The table below lists the band gaps of 8 crystals that contain oxygen, as calculated with SCAN in GPAW 26.7.0. Before these calculations, the structures were relaxed with a different method, PBEsol. The mean atomic mass in the table is not a result of the calculations. It follows directly from the chemical formula.

| crystal | structure | mean atomic mass (u) | band gap (eV) |
|---|---|---|---|
| CO2 | P6_222 | 14.67 | 6.957 |
| SiO2 | I4_1/amd | 20.03 | 6.982 |
| TiO2 | P3_221 | 26.62 | 3.978 |
| SnO2 | rutile | 50.24 | 1.614 |
| Ba3SiO5 | I4/mcm | 57.79 | 3.880 |
| CdO | rock salt | 64.20 | 0.000 |
| SrBi2O6 | P-31m | 66.84 | 1.711 |
| Au2IO3 | R-3m | 94.81 | 0.000 |

On the whole, crystals with a larger band gap have a lower mean atomic mass. Consider, as a counterexample, SiO2 and CO2. The band gap is 6.982 eV for SiO2 and 6.957 eV for CO2, whereas the mean atomic mass is 20.03 u and 14.67 u, so the mean atomic mass of SiO2 is higher despite its larger band gap.